This table lists the change in volume per atom and maximum gap near the Fermi level of 19 germanium-doped crystals. We calculate all values with r2SCAN in VASP.

```
crystal,crystal structure,defect,change in volume (%),max. gap near the Fermi level (eV)
InN,zinc blende,"Ge-doped, cell of 32 atoms",4.06,0.20
AlGaAg2Te4,I-4,"Ge-doped, cell of 32 atoms",0.91,0.39
Li3BN2,P4_2/mnm,"Ge-doped, cell of 24 atoms",7.40,0.45
Ga2Te5,I4/m,"Ge-doped, cell of 28 atoms",-0.11,0.63
NbFeSb,half-Heusler,"Ge-doped, cell of 24 atoms",-1.27,0.70
In2CdS4,Ama2,"Ge-doped, cell of 28 atoms",-0.43,0.91
Al2GaBP4,Pmm2,"Ge-doped, cell of 32 atoms",3.10,0.97
YSc2InN4,Pmmm,"Ge-doped, cell of 32 atoms",-1.96,1.13
Al5InSb6,Pm,"Ge-doped, cell of 24 atoms",-1.93,1.26
AlCuO2,R-3m,"Ge-doped, cell of 28 atoms",2.26,1.62
SiC,wurtzite,"Ge-doped, cell of 36 atoms",4.64,2.02
Al2InN3,Cm,"Ge-doped, cell of 36 atoms",1.10,2.15
SrSnO3,Imma,"Ge-doped, cell of 30 atoms",-2.74,2.30
Si5SnC6,Cm,"Ge-doped, cell of 36 atoms",0.74,2.37
AlN,rock salt,"Ge-doped, cell of 54 atoms",4.47,2.96
GaHO2,Pmn2_1,"Ge-doped, cell of 32 atoms",2.58,3.07
GaAl3N4,Cm,"Ge-doped, cell of 32 atoms",1.22,3.59
Si3N4,I-43d,"Ge-doped, cell of 28 atoms",1.43,4.40
SiO2,P4_2/mnm,"Ge-doped, cell of 24 atoms",2.43,5.43
```

Across these crystals, the maximum gap near the Fermi level and the change in volume per atom do not relate in any obvious pattern. The table's largest change in volume per atom belongs to Ge-doped Li3BN2 (7.40 %), its smallest to Ge-doped SrSnO3 (-2.74 %).